All values in the table below are results of calculations with r2SCAN in VASP. They give the density of states near the Fermi level and change in volume per atom of 17 point defects in crystals that contain gold.

```
crystal,crystal structure,defect,DOS within 0.4 eV of the Fermi level (states/eV per atom),change in volume (%)
AuSn,NiAs type,25% Cu,0.33,-5.01
AuSb2,Pa-3,"Si-doped, cell of 24 atoms",0.39,-2.07
CuAu5Sn6,R-3,20% Zn,0.35,-1.01
MgAu,CsCl type,"Cu-doped, cell of 32 atoms",0.27,-0.73
Ag3Au,Cu3Au type,"Pt-doped, cell of 32 atoms",0.25,-0.58
LaAl3Au,I4mm,"Pd-doped, cell of 25 atoms",0.30,-0.37
TiAu,P4/nmm,25% Ag,0.54,-0.10
Cu3Au3Sn5Bi,P3m1,11.1% Ag,0.35,0.03
ScAuSi,P-6m2,"Ag-doped, cell of 24 atoms",0.38,0.13
Cu2AuSn,Amm2,25% Li,0.26,0.14
Ti3Au,Pm-3n,12.5% Ag,1.02,0.19
In2Au,antifluorite,"Hg-doped, cell of 24 atoms",0.31,0.28
Au2Bi,cubic Laves,6.25% Cd,0.26,0.80
InAu2Sb,Pmmn,12.5% Pb,0.36,0.93
Li2GaAu,F-43m,"Cd-doped, cell of 32 atoms",0.28,1.80
BaLaAuSi3,Amm2,"Bi-doped, cell of 24 atoms",0.43,3.41
Be4CdAu3,R3,25% Zn,0.21,7.55
```

Within this table, the density of states near the Fermi level and the change in volume per atom show no clear relation. With respect to the density of states near the Fermi level, the extremes are Ti3Au with 12.5% Ag at 1.02 states/eV per atom and Be4CdAu3 with 25% Zn at 0.21 states/eV per atom.